A look at band gap, density and maximum zone-centre phonon frequency without LO shift in crystals that contain lanthanum

Here 14 crystals that contain lanthanum are set side by side by their band gap, density and maximum zone-centre phonon frequency without LO shift. Every value was computed with AM05 using SIESTA.

| crystal | structure | band gap (eV) | density (g/cm³) | max. phonon at Γ, no LO shift (cm⁻¹) |
|---|---|---|---|---|
| NaCaLaBr6 | P312 | 3.70 | 3.807 | 171.7 |
| KLaBrN | R3m | 2.19 | 4.460 | 368.2 |
| LaMg | CsCl type | 0.00 | 4.494 | 210.4 |
| Ba2LaNbO6 | C2/m | 3.06 | 6.258 | 756.5 |
| LaCuSO | P4/nmm | 1.68 | 6.338 | 464.3 |
| LiLaCdSb2 | Pmmm | 0.00 | 6.519 | 382.5 |
| LaAgSO | P4/nmm | 1.45 | 6.712 | 459.2 |
| La3InN | Pm-3m | 0.00 | 6.827 | 313.5 |
| La4Bi3Sb | Pm-3m | 0.00 | 7.744 | 124.2 |
| LaFe2As2 | I4/mmm | 0.00 | 7.922 | 325.9 |
| LaPd2P2 | I4/mmm | 0.00 | 8.000 | 403.2 |
| LaAg5 | P6/mmm | 0.00 | 9.042 | 219.2 |
| LaBi3 | Cu3Au type | 0.00 | 10.270 | 103.5 |
| LaPb3 | Cu3Au type | 0.00 | 10.601 | 115.4 |

As a rule, crystals with a larger band gap here have a lower density, though the pattern is not without exceptions. The trend does not always hold. LaAgSO has a larger band gap than LaMg (1.45 eV against 0.00 eV), yet its density is higher: 6.712 g/cm³ compared with 4.494 g/cm³. At one end of the range stands LaPb3, whose density of 10.601 g/cm³ is the highest here. At the other end is NaCaLaBr6, with 3.807 g/cm³. With AM05, calculated band gaps tend to come out smaller than those found in measurements.